**Values of mean nearest-neighbour distance and lattice parameter c across crystals of the NiAs type that contain arsenic**

Calculations with PET-OMAD-S in UPET give the mean nearest-neighbour distance and lattice parameter c of 8 crystals of the NiAs type that contain arsenic, collected in the table. The column of mean atomic mass is derived from the formula alone.

| crystal | mean nearest-neighbour distance (Å) | mean atomic mass (u) | c (Å) |
|---|---|---|---|
| AsTe | 2.94 | 101 | 7.62 |
| InAs | 2.85 | 95 | 6.83 |
| CdAs | 2.82 | 94 | 5.92 |
| AgAs | 2.70 | 91 | 5.52 |
| AlAs | 2.62 | 51 | 5.93 |
| NiAs | 2.42 | 67 | 4.96 |
| CoAs | 2.38 | 67 | 4.95 |
| BAs | 2.31 | 43 | 5.32 |

AsTe has the largest mean nearest-neighbour distance in the table at 2.94 Å, while BAs has the smallest at 2.31 Å. A larger mean nearest-neighbour distance mostly goes with a higher mean atomic mass. Compared with CoAs, AlAs has a larger mean nearest-neighbour distance, 2.62 Å against 2.38 Å, and nevertheless a lower mean atomic mass, 51 u against 67 u.